The table below lists the effective hole mass and elastic constant C11 of 15 crystals that contain sodium, which we calculate with PBEsol in the unnamed plane-wave code.

```
crystal       structure  hole mass (mₑ)  C11 (GPa)
Na3VTe4           P-43m           2.263      12.55
K2Na3I5          I4/mmm           1.131      22.93
Na3CrBr6          P-31c           6.266      26.14
NaSbTe2            P3m1           0.128      34.73
Na3P          ReO3 type           1.397      40.55
NaAlTe2           I-42d           0.444      48.01
NaInS2            I-42d           0.637      58.15
BaNa2SiS4         I-42m           1.234      71.34
ThNa2F6           P-62m           2.502      72.22
Na2BeSnS4           I-4           0.628      78.40
Na2LiCuTe2        P-6m2           0.179      84.62
NaZnP            P6_3mc           0.208     129.55
NaZr2BiO6            R3           2.881     218.85
NaLiTa2O6            R3           2.446     221.31
Na2La2Si3O10     I4/mmm           1.287     294.50
```

We find no clear connection between the elastic constant C11 and the effective hole mass of these crystals. The effective hole mass ranges from 0.128 mₑ for NaSbTe2 to 6.266 mₑ for Na3CrBr6.